**Point defects in crystals that contain nitrogen compared by maximum gap near the Fermi level and maximum atomic spin moment**

Calculated with LDA in GPAW, the maximum gap near the Fermi level and maximum atomic spin moment of 6 point defects in crystals that contain nitrogen are collected in the table below. All geometries come from an earlier relaxation with PBEsol.

```
crystal,crystal structure,defect,max. gap near the Fermi level (eV),max. spin moment of an atom (μB)
GaN,zinc blende,"Ga vacancy, cell of 31 atoms",1.518,0.225
Si5GeN8,Pm,6.25% C,3.033,0.217
NaNO3,R-3c,25% Si,2.475,0.174
AlN,wurtzite,"Sn-doped, cell of 36 atoms",2.983,0.144
Si3N4,P6_3/m,"N vacancy (site 1 of 2), cell of 27 atoms",2.339,0.106
AlBN2,P3m1,"N vacancy (1-fold site), cell of 35 atoms",2.754,0.103
```

Of all entries, Si5GeN8 with 6.25% C has the largest maximum gap near the Fermi level at 3.033 eV, while the Ga vacancy in GaN has the smallest at 1.518 eV. Across these crystals, maximum atomic spin moment shows no clear dependence on maximum gap near the Fermi level. For Si5GeN8 with 6.25% C and Sn-doped AlN, maximum gap near the Fermi level is almost identical at 3.033 eV and 2.983 eV, whereas maximum atomic spin moment differs clearly, at 0.217 μB and 0.144 μB.